**Crystals of space group Amm2: volume per atom and formation energy**

The table covers 16 crystals of space group Amm2. Its columns give the volume per atom and formation energy, as calculated with PBE in VASP. The mean atomic mass is not a calculated result. It follows from the chemical formula.

```
crystal        mean atomic mass (u)  volume per atom (Å³)  formation energy (eV/atom)
KAgH2O2                        30.2                 13.70                       -0.82
MnAl12Co                       31.3                 15.17                       -0.19
Mg14ZnSn                       32.8                 22.38                       -0.02
Mg14SiPb                       36.0                 22.64                        0.02
CrAlNi                         45.9                 13.17                       -0.12
HfTi3S7O                       46.9                 19.59                       -1.41
AlGa3As2P2                     56.0                 22.22                       -0.42
Ca5Co17Si2Ge6                  56.5                 15.12                       -0.23
TiAl4W                         56.6                 15.54                       -0.21
TiZnBi2O6                      62.7                 15.66                       -1.79
Sr5Ni17Ge8                     67.2                 15.99                       -0.38
Ti2TaNi3Ge3                    74.5                 14.16                       -0.56
LaTaPb2O6                      83.0                 18.57                       -2.28
Hf3CoNiSi3                     92.2                 15.26                       -0.86
Sn15C                         112.0                 33.57                        0.20
MnFePdPt5                     149.1                 14.99                       -0.27
```

These crystals show no clear trend in the mean atomic mass with the formation energy. The mean formation energy is -1.57 eV/atom for the 4 crystals that contain oxygen. It is -0.25 eV/atom for the rest.

Calculations with PBE usually overestimate volumes slightly. This makes the densities slightly too low.